Calculated Young's modulus, volume per atom, electronic permittivity and band gap of crystals that contain bromine

For 13 crystals that contain bromine we have calculated the Young's modulus, volume per atom, electronic permittivity and band gap with PBE+D3(BJ), using VASP, and the results are collected in the following table.

| crystal | structure | Young's modulus (GPa) | volume per atom (Å³) | electronic relative permittivity | band gap (eV) |
|---|---|---|---|---|---|
| BiBrO | P4/nmm | 63 | 20.940 | 6.7 | 2.166 |
| LuScBr2O2 | P4mm | 54 | 18.559 | 4.6 | 3.486 |
| GaSBr | Pmmn | 49 | 22.866 | 6.4 | 1.445 |
| Mg2BrCl3 | Cm | 32 | 23.251 | 3.0 | 4.944 |
| MgZnBr4 | P2/m | 29 | 25.721 | 3.9 | 3.300 |
| Mg4I5Br3 | Cm | 26 | 31.103 | 4.0 | 3.640 |
| CdBr2 | R-3m | 24 | 29.048 | 4.1 | 2.723 |
| ZnCdI2Br2 | Pmm2 | 18 | 34.142 | 4.3 | 1.942 |
| AgSbBr4 | P2/m | 18 | 30.085 | 5.6 | 1.364 |
| Pb2I3Br | P3m1 | 17 | 40.257 | 5.8 | 2.212 |
| Be2BrCl3 | Cm | 17 | 23.347 | 2.8 | 6.074 |
| BiBr3 | C2/m | 14 | 35.594 | 4.8 | 2.688 |
| Au4BrCl3 | Imm2 | 10 | 25.475 | 5.6 | 1.570 |

The highest Young's modulus in the table belongs to BiBrO (63 GPa), the lowest to Au4BrCl3 (10 GPa). As a broad tendency, the crystals with the larger volume per atom are those with the lower Young's modulus, but the tendency admits exceptions. Exceptions exist, and Mg4I5Br3 and Be2BrCl3 provide one. Although Mg4I5Br3 has the larger volume per atom of the two, 31.103 Å³ against 23.347 Å³, its Young's modulus of 26 GPa is higher than that of Be2BrCl3, 17 GPa. The comparison of ZnCdI2Br2 with Au4BrCl3 likewise runs against the trend. The volume per atom of ZnCdI2Br2 is larger (34.142 Å³ versus 25.475 Å³), but its Young's modulus of 18 GPa is higher than the 10 GPa of Au4BrCl3.